Lattice parameter a, formation energy and density of states near the Fermi level of crystals of space group I4/mcm that contain rhodium

This table covers 6 crystals of space group I4/mcm that contain rhodium. The columns give lattice parameter a, formation energy and density of states near the Fermi level, calculated with PBEsol in VASP. Unlike the other values, the mean atomic mass is fixed by the formula.

| crystal | a (Å) | formation energy (eV/atom) | DOS within 0.2 eV of the Fermi level (states/eV per atom) | mean atomic mass (u) |
|---|---|---|---|---|
| Co2Rh | 5.600 | 0.4510 | 1.2 | 74 |
| CuRh2 | 5.947 | 0.3182 | 1.5 | 90 |
| Ta2Rh | 6.249 | −0.2987 | 0.7 | 155 |
| Ti2Rh | 5.993 | −0.4331 | 1.8 | 66 |
| Zr2Rh | 6.453 | −0.5659 | 1.4 | 95 |
| Hf2Rh | 6.370 | −0.5789 | 1.3 | 153 |

Zr2Rh has the largest lattice parameter a in the table, 6.453 Å. The smallest lattice parameter a belongs to Co2Rh, with 5.600 Å. Sorted by formation energy, the crystals show a mostly falling lattice parameter a. A crystal with a higher formation energy usually has a smaller lattice parameter a. Compare Ta2Rh and Ti2Rh. For Ta2Rh, the formation energy is −0.2987 eV/atom, for Ti2Rh it is −0.4331 eV/atom. So the formation energy of Ta2Rh is higher. But the lattice parameter a of Ta2Rh, 6.249 Å, is larger than that of Ti2Rh, 5.993 Å. The series Ti2Rh 5.993 Å, Zr2Rh 6.453 Å, Hf2Rh 6.370 Å replaces one element by the next one down its group. The lattice parameter a neither rises nor falls all the way.